A table of electron affinity, band gap and ionisation energy for films with (11-20) faces

Here we look at 11 films with (11-20) faces. Their electron affinity, band gap and ionisation energy, given in the table, come from calculations with PBE+D4 carried out in VASP. Before these calculations, the structures were relaxed with PBEsol, a different method.

\begin{tabular}{lrrrrr}
\hline
crystal & crystal structure & film & electron affinity (eV) & band gap (eV) & ionisation energy (eV) \\
\hline
BaSrNF(11-20) & R3m & 5.8 Å & 1.86 & 0.338 & 2.20 \\
Ca2BrN(11-20) & R-3m & 7.3 Å & 1.83 & 1.223 & 3.05 \\
AlBBiAs(11-20) & R3m & 3.9 Å & 3.85 & 1.069 & 4.92 \\
GaAs(11-20) & wurtzite & 12.0 Å & 3.86 & 1.130 & 4.99 \\
In2AsP(11-20) & R3m & 6.3 Å & 4.53 & 0.485 & 5.01 \\
InN(11-20) & wurtzite & 5.3 Å & 4.78 & 0.430 & 5.21 \\
GaAlAs2(11-20) & P3m1 & 8.0 Å & 3.91 & 1.432 & 5.34 \\
LiInAsCl(11-20) & R3m & 4.2 Å & 3.18 & 2.182 & 5.36 \\
MgCdTe2(11-20) & P3m1 & 6.9 Å & 3.36 & 2.230 & 5.59 \\
Cd2SeS(11-20) & R3m & 8.4 Å & 4.23 & 1.587 & 5.82 \\
ZnS(11-20) & wurtzite & 5.7 Å & 3.33 & 2.861 & 6.19 \\
\hline
\end{tabular}

The ionisation energy ranges from 2.20 eV for BaSrNF(11-20) up to 6.19 eV for ZnS(11-20). Broadly speaking, the crystals with a larger band gap are also those with a higher ionisation energy, though the link is a tendency rather than a rule. One exception is Ca2BrN(11-20) compared with InN(11-20). Its band gap of 1.223 eV exceeds the 0.430 eV of InN(11-20), while its ionisation energy of 3.05 eV is lower than the 5.21 eV of InN(11-20).